## Table of maximum zone-centre phonon frequency without LO shift, minimum optical phonon frequency and volume per atom for crystals of space group P4/mmm

The table holds calculated maximum zone-centre phonon frequency without LO shift, minimum optical phonon frequency and volume per atom. It covers 13 crystals of space group P4/mmm. The calculations used MEAM in LAMMPS. The mean atomic mass is taken directly from the formula.

| crystal | max. phonon at Γ, no LO shift (cm⁻¹) | min. optical phonon at Γ (cm⁻¹) | volume per atom (Å³) | mean atomic mass (u) |
|---|---|---|---|---|
| Fe8Co7Ni | 286 | 61.4 | 11.7 | 57.4 |
| MnFe2Ni3 | 267 | 81.5 | 11.6 | 57.1 |
| Al5CoNi4 | 415 | 96.4 | 11.9 | 42.9 |
| Mn4Co3Ni | 283 | 97.8 | 11.4 | 56.9 |
| Mn4FeCo3 | 247 | 98.7 | 11.5 | 56.5 |
| Mn2FeNi9 | 314 | 101.0 | 11.3 | 57.8 |
| MnFe2CoNi8 | 302 | 101.9 | 11.2 | 57.9 |
| MnFe6Co | 285 | 105.3 | 11.7 | 56.1 |
| Fe4Co3Ni | 284 | 116.4 | 11.6 | 57.4 |
| Mn3Co2Ni | 281 | 127.9 | 11.5 | 56.9 |
| FePt | 224 | 172.7 | 13.1 | 125.5 |
| NiPt | 240 | 184.1 | 13.0 | 126.9 |
| MnCo3 | 248 | 190.0 | 11.2 | 57.9 |

Split the table. The 8 crystals that contain manganese average 11.4 Å³ in volume per atom. The others average 12.3 Å³. The maximum zone-centre phonon frequency without LO shift does not predict the volume per atom here. No clear tendency is visible.